Below you will find 20 crystals of space group C2, together with their band gap and mean nearest-neighbour distance. These numbers were calculated using VASP and r2SCAN. Only the mean atomic mass column was not calculated in this way: it is taken from the formula.

```
crystal,band gap (eV),mean atomic mass (u),mean nearest-neighbour distance (Å)
Cu2HgSnTe4,0.00,120,2.64
Ti3NbSi4Ge4,0.00,53,2.55
Hf2Si3Ge,0.00,86,2.64
Ti2WMoSi4Ge4,0.00,65,2.54
Mg2Hg2GePb3As8,0.00,109,2.58
Zn2Pb2As3P,0.00,100,2.47
Ti5NbC2N2,0.00,38,2.10
AlGaCu2Se2O2,0.00,52,2.07
Ta3NbP4,0.00,95,2.53
Al2GaIn4B3Sb10,0.26,92,2.49
Cd4Bi6ICl,0.52,155,2.83
CsRbPdBr3Cl3,0.82,75,2.68
Ga2Cu2TeS3,0.98,61,2.34
Cd2SeS,1.24,84,2.58
AlGa3In6P10,1.42,62,2.47
AlGa2P3,1.89,43,2.36
Si3Ge2SnN8,2.83,33,1.77
Si3Ge3N8,3.51,30,1.76
Lu2Y2SO5,4.15,64,2.23
Si3C2O10,6.65,18,1.48
```

Of the crystals in the table, Cd4Bi6ICl has the largest mean nearest-neighbour distance, at 2.83 Å, and Si3C2O10 has the smallest, at 1.48 Å. As a rule, crystals with a larger mean nearest-neighbour distance also have a higher mean atomic mass, though there are exceptions. Compared with Zn2Pb2As3P, CsRbPdBr3Cl3 has the larger mean nearest-neighbour distance (2.68 Å against 2.47 Å), yet its mean atomic mass of 75 u is lower than the 100 u of Zn2Pb2As3P. The same thing happens with Ti3NbSi4Ge4 and Al2GaIn4B3Sb10. Although Ti3NbSi4Ge4 has a larger mean nearest-neighbour distance than Al2GaIn4B3Sb10 (2.55 Å versus 2.49 Å), its mean atomic mass is lower (53 u versus 92 u). The mean nearest-neighbour distance of Ti3NbSi4Ge4 is 2.55 Å, very close to the 2.58 Å of Mg2Hg2GePb3As8. Their mean atomic mass, on the other hand, is quite different, at 53 u and 109 u.